Using Quantum ESPRESSO and PBEsol, the lattice parameter b, density and volume per atom were calculated for 7 crystals of space group P2_1/c that contain sulfur, as listed in the table below.

| crystal | b (Å) | density (g/cm³) | volume per atom (Å³) |
|---|---|---|---|
| MnRhS4 | 5.4806 | 5.8 | 13.7 |
| MnIrS4 | 5.4864 | 7.5 | 13.8 |
| TiMnS4 | 5.6377 | 4.1 | 15.6 |
| Ti2SeS | 5.9256 | 5.5 | 15.7 |
| OsSbS | 6.1284 | 10.4 | 18.3 |
| PdSeS | 5.6982 | 6.1 | 19.7 |
| BaPS3 | 7.6101 | 3.5 | 25.1 |

The lattice parameter b mostly rises along with the volume per atom. PdSeS does not fit this tendency. Its volume per atom is larger than that of Ti2SeS (19.7 Å³ against 15.7 Å³), yet its lattice parameter b is smaller (5.6982 Å against 5.9256 Å).